### The minimum direct gap and electron affinity of films that contain zinc

For 11 films that contain zinc, the minimum direct gap and electron affinity were calculated with HSE06@PBE using GPAW 26.7.0 and are given below. Prior relaxation of the structures used r2SCAN.

```
crystal           crystal structure    film  minimum direct gap (eV)  electron affinity (eV)
ZnS(001)                   P4_2/mnm   7.6 Å                     3.76                    3.22
ZnPbS2(11-20)                   R3m   5.8 Å                     2.78                    3.40
Mg3ZnCd2Te6(010)                 Cm  13.6 Å                     2.49                    3.45
MgZn2Se3(010)                  Imm2  18.3 Å                     2.86                    3.82
Zn2TeSe(11-20)                 P3m1   8.4 Å                     2.73                    3.30
ZnSe(10-10)                  P6_3mc   3.5 Å                     3.17                    3.32
ZnSb(001)                      Pbca   8.1 Å                     1.18                    3.93
MgZn4S5(100)                   Imm2   5.7 Å                     3.73                    3.11
CdZnS2(11-20)                  P3m1   7.9 Å                     3.14                    3.72
MgZnTe2(11-20)                  R3m   8.8 Å                     2.86                    3.12
ZnCdSe2(11-20)                 P3m1  12.4 Å                     2.27                    4.01
```

The largest electron affinity belongs to ZnCdSe2(11-20) (4.01 eV), the smallest to MgZn4S5(100) (3.11 eV). Crystals with a larger minimum direct gap tend to have a smaller electron affinity. CdZnS2(11-20) departs from this trend: its minimum direct gap of 3.14 eV exceeds the 2.73 eV of Zn2TeSe(11-20), yet its electron affinity of 3.72 eV is larger than the 3.30 eV of Zn2TeSe(11-20).